### Crystals with the bcc structure: volume per atom and density

For this report, the volume per atom and density of 10 crystals with the bcc structure were calculated with revPBE using the unnamed plane-wave code, and the results are collected in the following table.

| crystal | volume per atom (Å³) | density (g/cm³) |
|---|---|---|
| Os | 14.9 | 21.2 |
| Pt | 16.1 | 20.2 |
| Bi | 32.2 | 10.8 |
| Tl | 33.1 | 10.3 |
| Co | 10.8 | 9.1 |
| Ni | 11.2 | 8.7 |
| Cu | 12.3 | 8.6 |
| La | 39.4 | 5.9 |
| Al | 17.2 | 2.6 |
| Be | 8.0 | 1.9 |

The density does not follow the volume per atom in any obvious pattern across this set of crystals. The density of a crystal is its mean atomic mass divided by its volume per atom. With the mass in u and the volume in Å³, multiplying the result by 1.6605 gives the density in g/cm³. The two ends of the range of volume per atom are La, with the largest volume per atom of 39.4 Å³, and Be, with the smallest volume per atom of 8.0 Å³.